Calculated maximum shift of a host atom, outward shift of the neighbours and defect formation energy for 11 point defects in crystals that contain niobium. Method PET-OMat-S, program UPET.

```
crystal     crystal structure                                                       defect  max. shift of a host atom (Å)  mean outward shift of neighbours (Å)  defect formation energy (eV)
NbW2MoSi8                P2/m                    W vacancy (site 1 of 2), cell of 23 atoms                            0.0                                -0.016                           3.7
TiNbAlC                 P-6m2                                  C vacancy, cell of 31 atoms                            0.1                                 0.036                           2.9
TiNb3Al2C2               P3m1          C vacancy (next to 3 Nb and 3 Ti), cell of 31 atoms                            0.1                                 0.036                           2.9
Ti3NbCo8                P-4m2  Ti vacancy (next to 12 Co, 2 Nb and 2 Ti), cell of 23 atoms                            0.3                                -0.040                           2.9
HfTi2NbN4                P3m1                                 Hf vacancy, cell of 31 atoms                            0.1                                 0.059                           2.7
ZrTiNbN3                 Imm2                                 Zr vacancy, cell of 29 atoms                            0.2                                 0.042                           2.3
Ta2NbRu3               P4/mmm                                 Ta vacancy, cell of 23 atoms                            0.1                                -0.015                           1.7
Nb5Se4                   I4/m                          Nb-on-Se antisite, cell of 27 atoms                            0.2                                -0.017                           1.5
NbS2                        –                    S-on-Nb antisite, sheet, cell of 36 atoms                            0.2                                 0.130                           1.4
Nb2Al                P6_3/mmc           Al-on-Nb antisite (11-fold site), cell of 36 atoms                            0.0                                -0.034                           0.7
YNbB4                    Pmmm                           Y-on-Nb antisite, cell of 24 atoms                            0.0                                 0.041                           0.6
```

The W vacancy in NbW2MoSi8 has the highest defect formation energy in the table, 3.7 eV. The Y-on-Nb antisite in YNbB4 has the lowest, 0.6 eV. The table gives no clear link between defect formation energy and outward shift of the neighbours. Averaged over the 5 crystals that contain titanium, the defect formation energy is 2.7 eV. Over the rest it is 1.6 eV.